Volumes per atom computed for crystals of space group I-4m2

Calculated quantities: volumes per atom. Set: 11 crystals of space group I-4m2. Method: optB88-vdW. Program: VASP 6.6.1. Unlike the other quantities, the mean atomic mass requires no calculation of the crystal. It is fixed by the formula.

```json
[
  {"crystal": "AlGaPN", "volume per atom (Å³)": 13.328, "mean atomic mass (u)": 35},
  {"crystal": "AlB2AsP2", "volume per atom (Å³)": 15.360, "mean atomic mass (u)": 31},
  {"crystal": "SrCuPdGe2", "volume per atom (Å³)": 19.628, "mean atomic mass (u)": 81},
  {"crystal": "SrZnCuGe2", "volume per atom (Å³)": 19.658, "mean atomic mass (u)": 72},
  {"crystal": "SrCuAgGe2", "volume per atom (Å³)": 20.444, "mean atomic mass (u)": 81},
  {"crystal": "AlGa2AsP2", "volume per atom (Å³)": 21.684, "mean atomic mass (u)": 51},
  {"crystal": "GeBiSbS4", "volume per atom (Å³)": 24.320, "mean atomic mass (u)": 76},
  {"crystal": "AlIn2AsP2", "volume per atom (Å³)": 25.227, "mean atomic mass (u)": 66},
  {"crystal": "GeBiSbSe4", "volume per atom (Å³)": 27.471, "mean atomic mass (u)": 103},
  {"crystal": "AlIn4As5", "volume per atom (Å³)": 28.155, "mean atomic mass (u)": 86},
  {"crystal": "GeBiSbTe4", "volume per atom (Å³)": 33.303, "mean atomic mass (u)": 131}
]
```

In general, where the mean atomic mass is higher, the volume per atom is larger too. The tendency does not hold for SrCuPdGe2 compared with AlIn2AsP2. Although the mean atomic mass of SrCuPdGe2 is higher (81 u against 66 u), its volume per atom, 19.628 Å³, is smaller than the 25.227 Å³ of AlIn2AsP2. The largest value of volume per atom is found for GeBiSbTe4, the smallest for AlGaPN. The two values are 33.303 Å³ and 13.328 Å³. Splitting the table into the 3 crystals that contain antimony and the remainder gives mean volumes per atom of 28.365 Å³ and 20.436 Å³, respectively. Going down the group in the series GeBiSbS4 24.320 Å³, GeBiSbSe4 27.471 Å³, GeBiSbTe4 33.303 Å³, the volume per atom increases monotonically.

Calculations of this kind do not show whether all of these crystals can be made. Some of them exist only on paper.